## Table of formation energy and mean nearest-neighbour distance for crystals that contain oxygen

The formation energy and mean nearest-neighbour distance shown here for 7 crystals that contain oxygen come from MACE-MPA-0+D3(BJ) calculations run in MACE.

```
crystal    structure  formation energy (eV/atom)  mean nearest-neighbour distance (Å)
MgZrTiO5        Amm2                      -3.251                                1.969
GeC2O6            C2                      -1.286                                1.427
Sc2O3           C2/m                      -3.706                                2.038
Ba2ZrTiO6       Amm2                      -3.379                                2.194
Cu8SeO3        F-43m                      -0.135                                1.878
TiRuBi2O6       R-3m                      -1.701                                2.067
BaSrZr2O6     P4/mmm                      -3.448                                2.267
```

The mean nearest-neighbour distance and the formation energy mostly move in opposite directions, so a larger mean nearest-neighbour distance usually means a lower formation energy. Ba2ZrTiO6 doesn't follow this tendency: its mean nearest-neighbour distance is larger than that of Sc2O3 (2.194 Å against 2.038 Å), yet its formation energy is higher (-3.379 eV/atom against -3.706 eV/atom). Although the mean nearest-neighbour distance of Sc2O3 (2.038 Å) is close to that of TiRuBi2O6 (2.067 Å), the formation energy is quite different: -3.706 eV/atom for Sc2O3 and -1.701 eV/atom for TiRuBi2O6.